The table lists the minimum direct gaps of 9 crystals of space group P-6m2, calculated with PBE in FLEUR. The geometries used here come from earlier relaxations with PBE+D3(BJ). The column for mean atomic mass comes from the formula, not from the calculations.

```
crystal  mean atomic mass (u)  minimum direct gap (eV)
In2SeS                     85                      0.5
GaSe                       74                      0.8
AlBN2                      16                      2.3
W3MoS8                     75                      1.5
GeSiC2                     31                      1.5
GaTe                       99                      0.5
WMoS4                      68                      1.5
InSe                       97                      0.3
Ga2TeSe                    87                      0.2
```

Compared pair by pair, the crystal whose mean atomic mass is higher usually has the smaller minimum direct gap. GaTe and Ga2TeSe run counter to this tendency. The mean atomic mass of GaTe (99 u) exceeds that of Ga2TeSe (87 u), whereas the minimum direct gap of GaTe (0.5 eV) is larger than that of Ga2TeSe (0.2 eV).